Crystals that contain indium compared by volume per atom and density

Take 10 crystals that contain indium. Their volume per atom and density, as listed below, were obtained from PBEsol calculations in Quantum ESPRESSO. One column is different. The mean atomic mass comes from the formula, not from the calculations.

| crystal | structure | volume per atom (Å³) | mean atomic mass (u) | density (g/cm³) |
|---|---|---|---|---|
| GaInN2 | Cmmm | 11.003 | 53.1 | 8.020 |
| Ga5InN6 | P3m1 | 12.016 | 45.6 | 6.305 |
| Y3ScGaInN6 | Cm | 12.645 | 48.4 | 6.350 |
| In5BN6 | P3m1 | 13.915 | 55.7 | 6.652 |
| InMo | CsCl type | 17.409 | 105.4 | 10.052 |
| Al3InAg2 | Fmm2 | 18.340 | 68.6 | 6.210 |
| In3NiPd | P3m1 | 18.448 | 101.9 | 9.173 |
| AlIn3P4 | Amm2 | 24.000 | 61.9 | 4.284 |
| AlGa4In3As8 | Pm | 24.731 | 78.1 | 5.244 |
| In5SbP4 | I-4m2 | 27.002 | 82.0 | 5.041 |

The mean atomic mass and the volume per atom tend to move together. A higher mean atomic mass usually comes with a larger volume per atom. There can be exceptions. Compare InMo with AlIn3P4. The mean atomic mass is 105.4 u for InMo and 61.9 u for AlIn3P4. The volume per atom is 17.409 Å³ for InMo and 24.000 Å³ for AlIn3P4. So here the trend breaks, since the volume per atom of InMo is smaller.

One more exception involves In3NiPd and AlGa4In3As8. On mean atomic mass, In3NiPd is ahead with the higher value: 101.9 u against 78.1 u. On volume per atom, though, In3NiPd comes out smaller: 18.448 Å³ against 24.731 Å³. Group the crystals. The 4 that contain nitrogen have a mean volume per atom of 12.395 Å³. The remaining ones have a mean of 21.655 Å³. In the table, In5SbP4 has the largest volume per atom. That value is 27.002 Å³. At the other end sits GaInN2, with 11.003 Å³.